## Calculated density and shear modulus of crystals that contain tellurium

All values in the table were calculated with PET-OMAD-S using UPET 0.3.1. They cover the density and shear modulus of 13 crystals that contain tellurium.

| crystal | density (g/cm³) | shear modulus (GPa) |
|---|---|---|
| SrLi3GaTe4 (P-43m) | 4.13 | 6 |
| YTe (zinc blende) | 4.64 | 24 |
| Zn3TeS2 (Cmc2_1) | 4.93 | 30 |
| Zn5Te2SeS2 (I-4m2) | 5.20 | 28 |
| Cd4TeSe2S (Cm) | 5.57 | 15 |
| LiScTe4 (P2_1/c) | 5.57 | 17 |
| Cd2TeSe (R3m) | 5.75 | 14 |
| Ge3TeSe2 (P2/m) | 6.07 | 31 |
| YTe (WC type) | 6.35 | 42 |
| AgTe3 (Im-3m) | 7.44 | 20 |
| Hg4Te2SeS (R3m) | 7.89 | 12 |
| CdPb3Te4 (R-3m) | 8.15 | 16 |
| PdPtTe2 (P-3m1) | 10.81 | 23 |

In the table, SrLi3GaTe4 has the lowest shear modulus, 6 GPa, and YTe (WC type) the highest, 42 GPa. There is no clear relation between shear modulus and density in this table.